Computed lattice parameter a and formation energy across crystals of space group P-3m1 that contain tellurium

Collected here are the lattice parameter a and formation energy of 8 crystals of space group P-3m1 that contain tellurium, as obtained from PBEsol calculations in the unnamed plane-wave code. Unlike the other columns, the mean atomic mass is not calculated but follows directly from the formula.

| crystal | a (Å) | formation energy (eV/atom) | mean atomic mass (u) |
|---|---|---|---|
| Nd2TeS2 | 4.55 | -1.88 | 96 |
| K3NaTe2O8 | 6.06 | -1.40 | 37 |
| PtTeSe | 3.91 | -0.39 | 134 |
| PdPtTe4 | 4.04 | -0.39 | 135 |
| Sn3Te2Se | 4.37 | -0.34 | 115 |
| Pd3PtTe4 | 4.17 | -0.34 | 128 |
| Sn3Te2S | 4.33 | -0.34 | 107 |
| Ge2SnTe3 | 4.26 | -0.15 | 108 |

At one end of the range lies K3NaTe2O8, with a lattice parameter a of 6.06 Å. At the other lies PtTeSe, with 3.91 Å. Where the lattice parameter a is larger, the mean atomic mass is mostly lower. Against this trend, PdPtTe4 has a larger lattice parameter a than PtTeSe (4.04 Å and 3.91 Å), but a mean atomic mass that is higher, 135 u as opposed to 134 u.